Point defects in crystals that contain carbon, with calculated distance to the site's neighbours, density of states near the Fermi level and change in volume per atom

This table gives the distance to the site's neighbours, density of states near the Fermi level and change in volume per atom of 8 point defects in crystals that contain carbon. The values come from AM05 calculations run in Quantum ESPRESSO.

```
crystal,crystal structure,defect,mean distance to neighbours (Å),DOS within 0.4 eV of the Fermi level (states/eV per atom),change in volume (%)
Zr6CN5,P-3m1,20% S,2.6444,0.349,7.4
TaMo2C3,P-6m2,16.7% S,2.4701,0.198,5.4
Ti2C,Fd-3m,25% S,2.2836,0.805,6.1
Nb6C5,C2/m,20% O,2.2818,0.447,-0.5
TaNbC2,P-6m2,25% O,2.1604,0.502,-0.7
GeSn3C2,P6_3mc,16.7% Ga,2.1477,0.162,-4.9
Si4Ge3C,P-43m,25% Al,2.0395,0.273,1.4
ZrNb3Si2C6,P3m1,16.7% N,1.7938,0.418,-1.6
```

Among these crystals, the distance to the site's neighbours is largest for Zr6CN5 with 20% S (2.6444 Å). It is smallest for ZrNb3Si2C6 with 16.7% N (1.7938 Å). In most cases, the crystal with the larger distance to the site's neighbours also has the larger change in volume per atom. Some pairs break this pattern. TaNbC2 with 25% O and Si4Ge3C with 25% Al go against this tendency. TaNbC2 with 25% O has the larger distance to the site's neighbours of the two (2.1604 Å against 2.0395 Å). Yet its change in volume per atom is smaller (-0.7 % against 1.4 %).